The maximum gap near the Fermi level, change in volume per atom and distance to the site's neighbours of 10 selenium-doped crystals are collected here. Each value is the result of a calculation with HSE06 in the unnamed plane-wave code.

| crystal | crystal structure | defect | max. gap near the Fermi level (eV) | change in volume (%) | mean distance to neighbours (Å) |
|---|---|---|---|---|---|
| NbInO4 | P2/c | Se-doped, cell of 24 atoms | 3.582 | 8.488 | 2.4736 |
| Sr2TaAlO6 | Fm-3m | Se-doped, cell of 40 atoms | 4.620 | 7.327 | 2.4148 |
| CaGe2O5 | Pbam | Se-doped, cell of 32 atoms | 2.628 | 6.144 | 2.2982 |
| Ba2SnO4 | I4/mmm | Se-doped, cell of 35 atoms | 3.646 | 5.847 | 2.4984 |
| Sc2O3 | C2/m | Se-doped, cell of 45 atoms | 3.921 | 3.354 | 2.5093 |
| ZnO | wurtzite | Se-doped, cell of 36 atoms | 1.812 | 2.521 | 2.2376 |
| CuScO2 | P6_3/mmc | Se-doped, cell of 32 atoms | 3.182 | 2.104 | 2.2669 |
| Al4C3 | R-3m | Se-doped, cell of 49 atoms | 0.711 | 1.683 | 1.8047 |
| InSb | zinc blende | Se-doped, cell of 32 atoms | 0.786 | 1.333 | 2.8599 |
| AlCdBiTe | R3m | Se-doped, cell of 28 atoms | 0.588 | -1.408 | 2.6508 |

As a rule here, the change in volume per atom is larger in crystals whose maximum gap near the Fermi level is larger. Not every crystal fits. Se-doped Sc2O3 has the larger maximum gap near the Fermi level (3.921 eV, against 3.582 eV for Se-doped NbInO4) but the smaller change in volume per atom (3.354 %, against 8.488 %). The mean maximum gap near the Fermi level is 3.342 eV for the 7 crystals that contain oxygen and 0.695 eV for all others.